Density of states near the Fermi level, work function, mean nearest-neighbour distance and surface energy of films with (100) faces

This table holds density of states near the Fermi level, work function, mean nearest-neighbour distance and surface energy for 12 films with (100) faces. The calculations used PBEsol as implemented in GPAW.

```
crystal          crystal structure    film  DOS within 0.2 eV of the Fermi level (states/eV per atom)  work function (eV)  mean nearest-neighbour distance (Å)  surface energy (J/m²)
HfSi(100)                     Pnma  10.3 Å                                                      0.546               2.851                                2.543                  2.694
LiZr(100)                   P4/nmm   7.5 Å                                                      0.961               3.112                                2.938                  1.236
Lu2Al2SiGe(100)               Imm2   4.0 Å                                                      0.796               3.835                                2.616                  1.224
Al6CuRu2(100)                 C2/m   8.4 Å                                                      0.367               3.888                                2.560                  1.710
In2WMoAs2(100)                C2/m   9.3 Å                                                      0.743               4.153                                2.660                  0.532
Rh2Sn(100)                    Pnma   8.3 Å                                                      0.967               4.504                                2.594                  1.738
ZnNiAs2Te2(100)             Pmn2_1   6.5 Å                                                      0.746               4.510                                2.416                  0.435
In2BAsP2(100)                I-4m2   7.6 Å                                                      0.196               4.591                                2.276                  0.473
LuOs2Si2(100)               I4/mmm   8.2 Å                                                      0.843               4.677                                2.496                  2.683
MnP(100)                      Pnma   5.1 Å                                                      0.711               4.941                                2.279                  2.835
NiCu5(100)                    C2/m   8.2 Å                                                      0.454               4.963                                2.478                  1.710
AlBP2(100)                    C2/m  17.6 Å                                                      0.156               5.317                                2.005                  0.760
```

In mean nearest-neighbour distance, AlBP2(100) sits at the bottom with 2.005 Å. LiZr(100) sits at the top with 2.938 Å. Crystals with a larger mean nearest-neighbour distance mostly have a smaller work function. The trend fails for In2WMoAs2(100) and HfSi(100). In2WMoAs2(100) has the larger mean nearest-neighbour distance of the two, 2.660 Å against 2.543 Å. Still, its work function is larger, at 4.153 eV against 2.851 eV. HfSi(100) and Al6CuRu2(100) match closely in mean nearest-neighbour distance, at 2.543 Å and 2.560 Å. In work function they differ clearly, at 2.851 eV and 3.888 eV.